Maximum gap near the Fermi level and substitution energy for a set of arsenic-doped crystals

For 8 arsenic-doped crystals, maximum gap near the Fermi level and substitution energy were computed at the r2SCAN level using the unnamed plane-wave code and are summarized in the table.

```json
[
  {"crystal": "Li2O", "crystal structure": "antifluorite", "defect": "As-doped, cell of 48 atoms", "max. gap near the Fermi level (eV)": 3.46, "substitution energy (eV)": 8.108},
  {"crystal": "LiNbO3", "crystal structure": "R3c", "defect": "As-doped, cell of 40 atoms", "max. gap near the Fermi level (eV)": 3.21, "substitution energy (eV)": 6.331},
  {"crystal": "ZnS", "crystal structure": "P6_3mc", "defect": "As-doped, cell of 48 atoms", "max. gap near the Fermi level (eV)": 1.26, "substitution energy (eV)": 4.261},
  {"crystal": "Nb2W2MoS10", "crystal structure": "–", "defect": "As-doped, sheet, cell of 30 atoms", "max. gap near the Fermi level (eV)": 1.24, "substitution energy (eV)": 2.191},
  {"crystal": "InP", "crystal structure": "wurtzite", "defect": "As-doped, cell of 36 atoms", "max. gap near the Fermi level (eV)": 1.04, "substitution energy (eV)": 0.007},
  {"crystal": "GaTlTeSe", "crystal structure": "Ama2", "defect": "As-doped, cell of 32 atoms", "max. gap near the Fermi level (eV)": 0.68, "substitution energy (eV)": 1.871},
  {"crystal": "HgTe", "crystal structure": "P3_221", "defect": "As-doped, cell of 24 atoms", "max. gap near the Fermi level (eV)": 0.65, "substitution energy (eV)": 1.052},
  {"crystal": "Si9Sn", "crystal structure": "R3m", "defect": "As-doped, cell of 40 atoms", "max. gap near the Fermi level (eV)": 0.49, "substitution energy (eV)": -0.229}
]
```

As-doped Li2O has the highest substitution energy in the table (8.108 eV), and As-doped Si9Sn has the lowest substitution energy (-0.229 eV). A larger maximum gap near the Fermi level is mostly accompanied by a higher substitution energy. Compared with As-doped GaTlTeSe, As-doped InP has a larger maximum gap near the Fermi level (1.04 eV against 0.68 eV), while its substitution energy is lower (0.007 eV against 1.871 eV).

The defect energies refer to neutral defects, with atoms exchanged with the pure elements.